Below are 17 crystals of space group F-43m with their formation energy, elastic constant C44, elastic constant C12 and volume per atom. Each value was calculated in UPET with PET-MAD-S 1.6. These calculations do not show whether all of these crystals can be made. Some exist only on paper.

| crystal | formation energy (eV/atom) | C44 (GPa) | C12 (GPa) | volume per atom (Å³) |
|---|---|---|---|---|
| ScTiIr4 | -0.637 | 109 | 192.5 | 16.2 |
| SiGe5N8 | -0.217 | 246 | 174.0 | 9.6 |
| TiAlAgPd | -0.281 | 62 | 135.6 | 15.7 |
| TiInAgPd | -0.181 | 78 | 117.2 | 17.1 |
| CsRbInAuCl6 | -1.518 | 10 | 116.8 | 28.9 |
| AlAg2Pd | -0.246 | 46 | 114.4 | 15.9 |
| MgZrInIr | -0.478 | 77 | 110.0 | 18.0 |
| LiCdPtSn | -0.519 | 61 | 89.8 | 17.3 |
| Ag2AuSn | 0.032 | 27 | 89.0 | 19.0 |
| LiIn2Ag | -0.160 | 16 | 52.0 | 20.1 |
| LiLu4AlSe8 | -1.827 | 28 | 40.9 | 25.7 |
| CsRbInCuCl6 | -1.626 | 20 | 37.1 | 26.2 |
| CsRbInAgF6 | -2.643 | 12 | 34.3 | 18.2 |
| KLaCd4 | -0.177 | 20 | 24.9 | 26.6 |
| CsRbInAgCl6 | -1.669 | 11 | 19.1 | 28.7 |
| KNaGeF6 | -2.972 | 17 | 18.3 | 14.7 |
| CsRbInAgI6 | -1.167 | 9 | 12.5 | 41.3 |

Sorting by elastic constant C12 roughly sorts by elastic constant C44 too. Crystals with a higher elastic constant C12 mostly have a higher elastic constant C44. One exception is CsRbInAuCl6. It has a higher elastic constant C12 than LiLu4AlSe8 (116.8 GPa against 40.9 GPa), but its elastic constant C44 is lower (10 GPa against 28 GPa). Replacing one element by the next one down its group does not move the elastic constant C12 steadily in one direction: CsRbInCuCl6 37.1 GPa, CsRbInAgCl6 19.1 GPa, CsRbInAuCl6 116.8 GPa. 3 crystals in the table contain titanium. Their mean elastic constant C12 is 148.4 GPa, against 66.7 GPa for the rest.